# Values of Fermi velocity and formation energy for crystals that contain indium

The table lists the Fermi velocity and formation energy of 10 crystals that contain indium, calculated with PBE in Quantum ESPRESSO.

```
crystal,mean Fermi velocity (×10⁵ m/s),formation energy (eV/atom)
MnAlInCu (P4mm),4.390,-0.019
In2CuSn (P4/mmm),8.027,0.089
AlInBi2 (R-3m),8.158,0.117
InPbTe2 (R-3m),6.095,-0.325
In2Ag (R-3m),10.826,0.055
TiIn (P4/mmm),3.586,-0.155
InCu2Au (P-3m1),9.192,0.122
InSi (CsCl type),12.976,0.498
AlIn (rock salt),12.871,0.289
LiIn2Rh (Heusler),8.768,-0.418
```

A higher Fermi velocity mostly goes with a higher formation energy in these crystals. Counter to this, LiIn2Rh combines a higher Fermi velocity than MnAlInCu (8.768 ×10⁵ m/s against 4.390 ×10⁵ m/s) with a lower formation energy (-0.418 eV/atom against -0.019 eV/atom). Of the crystals listed, InSi has the highest formation energy (0.498 eV/atom) and LiIn2Rh the lowest (-0.418 eV/atom).